The table lists the minimum optical phonon frequency, Young's modulus, volume per atom and density of 13 crystals of four elements, calculated with PET-OMAD-S in UPET.

```
crystal             min. optical phonon at Γ (cm⁻¹)  Young's modulus (GPa)  volume per atom (Å³)  density (g/cm³)
Al3Ga2Sb4As (R3m)                              33.3                  71.31                 27.59             4.71
AlGaIn4As6 (P3m1)                              28.5                  70.70                 26.43             5.26
Al2InBiP2 (Cm)                                 52.4                  74.51                 25.20             4.83
Ga3In2As3N2 (Imm2)                             43.9                 103.17                 19.41             5.92
Nb3Cu2TeS6 (Amm2)                              40.5                  96.22                 18.26             5.50
TaGeSnC (P3m1)                                 55.0                  73.59                 17.96             8.88
B4SbAs2P (Pmm2)                               122.9                 240.91                 14.00             5.13
TiMo3CN (Imm2)                                157.6                 294.72                 11.95             8.38
HfTaCN (P4/mmm)                               131.5                 385.22                 11.18            14.31
HfTa2MoC4 (Pmm2)                               52.2                 379.89                 11.04            12.87
Si2GeSn3N8 (Imm2)                             127.6                 341.67                 10.98             6.45
Hf4Mo2CN5 (P-3m1)                              53.0                 339.82                 10.91            12.53
TiTa2Nb2C5 (Cm)                               109.1                 387.65                 10.78            10.10
```

The table shows a broad inverse relation between Young's modulus and volume per atom: a higher Young's modulus usually accompanies a smaller volume per atom. An exception is HfTaCN: its Young's modulus is higher than that of Hf4Mo2CN5 (385.22 GPa against 339.82 GPa), yet its volume per atom is larger (11.18 Å³ against 10.91 Å³). Although Al2InBiP2 and TaGeSnC nearly agree in Young's modulus, at 74.51 GPa and 73.59 GPa, their values of volume per atom are distinct: 25.20 Å³ and 17.96 Å³.